**Calculated values: net spin moment per atom and density of states near the Fermi level of crystals of four elements**

The table below lists net spin moment per atom and density of states near the Fermi level for 10 crystals of four elements, calculated with PBEsol in Quantum ESPRESSO.

```
crystal      structure  net moment per atom (μB)  DOS within 0.2 eV of the Fermi level (states/eV per atom)
TiCr2MoN4         Pmm2                       0.0                                                      0.428
La2TiGaO6       P4/mmm                       0.1                                                      0.341
Ba2NbVO6        P4/mmm                       0.2                                                      0.283
BaHfFeO4          I4mm                       0.3                                                      0.292
Zr2FePbO6       P4/mmm                       0.4                                                      0.386
Sr2FeSO6         Fm-3m                       0.4                                                      0.432
MnNi5PdPt         Pmmm                       0.9                                                      1.440
MnFeCoNi          P2/m                       1.0                                                      1.401
Fe2Ni2Pd3Pt       Pmm2                       1.2                                                      0.798
MnFe3Ni2Pt2       Pmmm                       1.7                                                      0.989
```

The density of states near the Fermi level of MnNi5PdPt is the highest in the set (1.440 states/eV per atom), and that of Ba2NbVO6 is the lowest (0.283 states/eV per atom). Crystals with a higher density of states near the Fermi level tend to have a larger net spin moment per atom as well, though not without exceptions. The tendency breaks for TiCr2MoN4 and BaHfFeO4. Although the density of states near the Fermi level of TiCr2MoN4 (0.428 states/eV per atom) is higher than that of BaHfFeO4 (0.292 states/eV per atom), the net spin moment per atom of TiCr2MoN4 (0.0 μB) is smaller than that of BaHfFeO4 (0.3 μB). For the 3 entries that contain manganese, the average density of states near the Fermi level comes to 1.277 states/eV per atom, and for the remainder to 0.423 states/eV per atom.